# Calculated maximum atomic spin moment, mean nearest-neighbour distance and density of states near the Fermi level for films with (100) faces that contain copper

For 7 films with (100) faces that contain copper I calculated the maximum atomic spin moment, mean nearest-neighbour distance and density of states near the Fermi level with PBE, using the unnamed code, and collected the results in the table below.

```
crystal	crystal structure	film	max. spin moment of an atom (μB)	mean nearest-neighbour distance (Å)	DOS within 0.2 eV of the Fermi level (states/eV per atom)
CoCu2O3(100)	Pmmn	5.7 Å	1.90	1.7935	0.665
Al4Co2Cu3(100)	–	9 Å, Co at the surface	0.58	2.3168	0.684
CeCu2Ge2(100)	I4/mmm	4.2 Å	0.87	2.5563	1.518
Co2Cu(100)	I4/mmm	3.8 Å	1.91	2.3503	1.182
CoCu(100)	C2/m	4.1 Å	1.72	2.4122	0.961
BaSrCuO3(100)	Pmmn	7.4 Å	0.08	2.1096	0.219
Ni2CuPt(100)	–	9 Å, Cu at the surface	0.72	2.5200	1.310
```

As a rough rule, crystals with a higher density of states near the Fermi level here also tend to have a larger mean nearest-neighbour distance, though not in every case. CoCu2O3(100) and BaSrCuO3(100) go against the trend. The density of states near the Fermi level is higher for CoCu2O3(100) (0.665 states/eV per atom versus 0.219 states/eV per atom), but the mean nearest-neighbour distance of CoCu2O3(100) (1.7935 Å) is smaller than that of BaSrCuO3(100) (2.1096 Å). The largest mean nearest-neighbour distance in the table belongs to CeCu2Ge2(100) (2.5563 Å). The smallest belongs to CoCu2O3(100) (1.7935 Å).